**Table of effective hole mass, effective electron mass and density for crystals that contain calcium**

Below are the effective hole mass, effective electron mass and density of 9 crystals that contain calcium. They were calculated with HSE06. The program was VASP 6.6.1. Mean atomic mass comes directly from the formula. The calculations do not produce it.

```
crystal      structure  hole mass (mₑ)  mean atomic mass (u)  electron mass (mₑ)  density (g/cm³)
CaSn2O5           C2/c             2.0                  44.7                0.32              5.2
CaInAsO         P6_3mc             0.2                  61.5                0.17              4.8
Ba2Ca2BiAsS       I4mm             0.3                  95.8                0.26              4.6
Sr2CaTe3         P-3m1             0.3                  99.7                0.34              4.6
Ba2Ca2BiPS        I4mm             0.3                  89.5                0.26              4.4
Ca2GeO4         I4/mmm             1.2                  31.0                0.41              4.4
SrCaO2           P-3m1             1.1                  39.9                0.59              4.3
CaSe         CsCl type             0.3                  59.5                0.42              4.1
CaMg2AsP          P3m1             0.3                  38.9                0.37              2.9
```

In most cases, the crystal with the higher density has the smaller effective electron mass. Compare Sr2CaTe3 with Ba2Ca2BiPS. The density is higher for Sr2CaTe3 (4.6 g/cm³ against 4.4 g/cm³). The effective electron mass is larger for Sr2CaTe3 (0.34 mₑ against 0.26 mₑ). This runs against the tendency. CaSn2O5 has the highest density in the table, at 5.2 g/cm³. CaMg2AsP has the lowest, at 2.9 g/cm³.